This table covers 7 crystals of the NiAs type. For each crystal it gives volume per atom, density, Fermi velocity and lattice parameter c. The values come from optB88-vdW calculations run in SIESTA.

| crystal | volume per atom (Å³) | density (g/cm³) | mean Fermi velocity (×10⁵ m/s) | c (Å) |
|---|---|---|---|---|
| NbN | 10.9 | 8.2 | 4.31 | 5.6137 |
| MoN | 10.2 | 9.0 | 6.60 | 5.7080 |
| ScS | 18.2 | 3.5 | 3.60 | 6.3980 |
| ScSe | 21.0 | 4.9 | 3.61 | 6.6397 |
| ScTe | 26.0 | 5.5 | 3.29 | 6.9040 |
| HgTe | 29.3 | 9.3 | 5.77 | 7.3349 |
| KS | 28.5 | 2.1 | 2.65 | 9.1946 |

In this table, a larger lattice parameter c tends to go with a larger volume per atom. The tendency has exceptions. The tendency does not hold for every pair. For MoN, the lattice parameter c is larger than for NbN (5.7080 Å and 5.6137 Å), but the volume per atom is smaller (10.2 Å³ and 10.9 Å³). Going down the group in the series ScS 6.3980 Å, ScSe 6.6397 Å, ScTe 6.9040 Å, the lattice parameter c increases at every step. For KS, the lattice parameter c is 9.1946 Å. No other crystal in the table reaches this value. At the other end, NbN has the smallest lattice parameter c, 5.6137 Å.